## Computed maximum zone-centre phonon frequency without LO shift, density and minimum optical phonon frequency of crystals of two elements

This table records the calculated maximum zone-centre phonon frequency without LO shift, density and minimum optical phonon frequency for 10 crystals of two elements. All calculations were done with SevenNet-l3i5 in SevenNet.

```
crystal   structure  max. phonon at Γ, no LO shift (cm⁻¹)  density (g/cm³)  min. optical phonon at Γ (cm⁻¹)
YC6           Pm-3m                                2149.3              4.2                             -541
Si9C          I-4m2                                 625.0              2.4                              109
Si5Sn        Cmc2_1                                 467.3              3.0                               41
Si3Ge           R3m                                 438.6              3.1                              111
Si3Sn5         P3m1                                 378.0              4.8                               26
Fe3Si    Cu3Au type                                 330.2              7.3                              180
NbAl         P4/mmm                                 256.2              5.9                              255
NiRu         P4/mmm                                 233.0             10.7                              136
TiTa           Cmmm                                 178.4             10.8                               74
YIn3     Cu3Au type                                  99.1              7.1                               60
```

In this set, the density was highest for TiTa, with 10.8 g/cm³, and lowest for Si9C, with 2.4 g/cm³. A higher maximum zone-centre phonon frequency without LO shift tended to go with a lower density in this set. YC6 did not follow this tendency. Its maximum zone-centre phonon frequency without LO shift was higher than that of Si5Sn (2149.3 cm⁻¹ against 467.3 cm⁻¹), yet its density was higher, at 4.2 g/cm³ against 3.0 g/cm³. A mean density of 4.1 g/cm³ was found for the 5 crystals that contain silicon, and one of 7.7 g/cm³ for all others.

We listed imaginary phonon frequencies as negative numbers in the table. A negative frequency therefore meant that the structure was not stable in this form.